**On the change in volume per atom and distance to the site's neighbours of point defects in crystals that contain oxygen**

We calculated the change in volume per atom and distance to the site's neighbours of 12 point defects in crystals that contain oxygen with PBE in GPAW 26.7.0. The table reports the results.

```
crystal    crystal structure                                           defect  change in volume (%)  mean distance to neighbours (Å)
Zr3HfO8                 Pmm2                                          12.5% F                -0.357                           2.1422
Sc3PO7                   R3m                                          14.3% F                 5.278                           1.7274
Ge2N2O                Cmc2_1                                          16.7% H                 1.641                           1.7693
CaV2O6                  C2/m                                           25% Mo                 2.900                           1.8839
TiO2                    Pnma                        V-doped, cell of 24 atoms                -1.217                           1.8786
In2Ge2O7                C2/m                                          7.14% N                -0.472                           1.8569
CuScO2              P6_3/mmc                                            25% P                11.063                           2.1511
Zn5CdO6                 P3m1                       Fe-doped, cell of 36 atoms                 0.395                           1.9722
BaTi2As2O             P4/mmm                       Na-doped, cell of 24 atoms                -1.375                           3.8279
Ba2ZrHfO6             P4/mmm                                         16.7% Cl                27.738                           3.0324
Ba2SrPbO              P4/mmm  25% Zr, +3.6% biaxial strain in the (001) plane                -1.879                           2.0602
Zn3CdO4                 P3m1                                            25% N                -0.949                           2.0016
```

No clear trend links the distance to the site's neighbours to the change in volume per atom here. For the 3 crystals that contain barium, the mean distance to the site's neighbours is 2.9735 Å. It is 1.9315 Å for all other crystals.